Using VASP with PBEsol, the net spin moment per atom and density of states near the Fermi level were calculated for each of 8 films with (100) faces, and the table records the results.

| crystal | crystal structure | film | net moment per atom (μB) | DOS within 0.2 eV of the Fermi level (states/eV per atom) |
|---|---|---|---|---|
| FeCo(100) | Cmmm | 8.3 Å | 2.20 | 1.04 |
| Fe2As(100) | P4/nmm | 5.4 Å | 1.53 | 0.99 |
| Co3Pd2Ir(100) | – | 8 Å, Ir at the surface | 1.23 | 1.26 |
| FeNi4(100) | C2/m | 10.7 Å | 1.05 | 1.31 |
| CaMnZn2(100) | P4/nmm | 4.0 Å | 0.82 | 0.83 |
| LaMnRuSi2(100) | I-4m2 | 6.1 Å | 0.55 | 0.62 |
| NiCu2(100) | Immm | 3.7 Å | 0.15 | 0.70 |
| VGeO4(100) | Cmmm | 9.5 Å | 0.13 | 0.30 |

As a rule, though not without exceptions, the crystals with the higher density of states near the Fermi level were also those with the larger net spin moment per atom. Comparing FeNi4(100) with FeCo(100) gave a counterexample. The density of states near the Fermi level of FeNi4(100), 1.31 states/eV per atom, was higher than that of FeCo(100), 1.04 states/eV per atom, whereas its net spin moment per atom, 1.05 μB, was smaller than the 2.20 μB found for FeCo(100). The highest density of states near the Fermi level in the table belonged to FeNi4(100), at 1.31 states/eV per atom, while VGeO4(100) had the lowest density of states near the Fermi level, at 0.30 states/eV per atom.